## Computed substitution energy, distance to the site's neighbours and change in volume per atom for a set of molybdenum-doped crystals that contain cobalt

Here the calculated substitution energy, distance to the site's neighbours and change in volume per atom are shown for 10 molybdenum-doped crystals that contain cobalt. The values come from PBEsol calculations carried out in VASP.

```
crystal     crystal structure                      defect  substitution energy (eV)  mean distance to neighbours (Å)  change in volume (%)
ZrCo2Si2               I4/mmm  Mo-doped, cell of 25 atoms                       2.7                           2.9232                -1.611
Al4CoNiRu2               R-3m  Mo-doped, cell of 32 atoms                       2.3                           2.5674                 1.038
AlCo                CsCl type  Mo-doped, cell of 32 atoms                       2.0                           2.4430                 1.407
VCoSb            half-Heusler  Mo-doped, cell of 24 atoms                       1.0                           2.4569                 0.855
TaNbCo6                 Fm-3m  Mo-doped, cell of 32 atoms                       0.7                           2.5011                -0.539
TaCo2             cubic Laves  Mo-doped, cell of 24 atoms                       0.7                           2.3798                 2.299
TiNbCo4                 F-43m  Mo-doped, cell of 24 atoms                       0.7                           2.7366                -0.656
HfCo2             cubic Laves  Mo-doped, cell of 24 atoms                       0.6                           2.4174                 2.450
TiCo3              Cu3Au type  Mo-doped, cell of 32 atoms                       0.4                           2.4838                -1.633
CrAlCo2               Heusler  Mo-doped, cell of 32 atoms                      -0.1                           2.4561                 1.441
```

As a general tendency, the change in volume per atom and the distance to the site's neighbours move in opposite directions: crystals whose change in volume per atom is larger usually have a smaller distance to the site's neighbours. One exception is Mo-doped Al4CoNiRu2 compared with Mo-doped TiCo3: its change in volume per atom is larger, 1.038 % against -1.633 %, but its distance to the site's neighbours of 2.5674 Å is larger than the 2.4838 Å of Mo-doped TiCo3. At 2.450 %, the change in volume per atom of Mo-doped HfCo2 is the largest in this set, while Mo-doped TiCo3 has the smallest change in volume per atom, -1.633 %. Each defect is treated as neutral, and its energy is taken with the pure elements as the source and destination of the exchanged atoms.